Crystals of two elements, maximum atomic spin moments

For 6 crystals of two elements I ran LDA calculations in VASP 6.6.1 to get the maximum atomic spin moments. The values are in the table. Geometries: relaxed earlier with PBEsol, then kept fixed for these calculations. I took the mean atomic mass from the formula, not from the calculations.

```
crystal,max. spin moment of an atom (μB),mean atomic mass (u)
FeNi2 (I4/mmm),2.4,57.7
TiIn2 (P4/mmm),0.2,92.5
Fe3O4 (Fd-3m),3.3,33.1
CoO (R-3m),2.2,37.5
Fe3Ge (Fm-3m),2.4,60.0
CoRu3 (P-6m2),1.0,90.5
```

Crystals with a higher mean atomic mass mostly have a smaller maximum atomic spin moment, though not in every case. One exception is Fe3Ge: its mean atomic mass is higher than that of CoO (60.0 u against 37.5 u), yet its maximum atomic spin moment is larger (2.4 μB against 2.2 μB). Fe3O4 has the largest maximum atomic spin moment in the table (3.3 μB), and TiIn2 has the smallest maximum atomic spin moment (0.2 μB).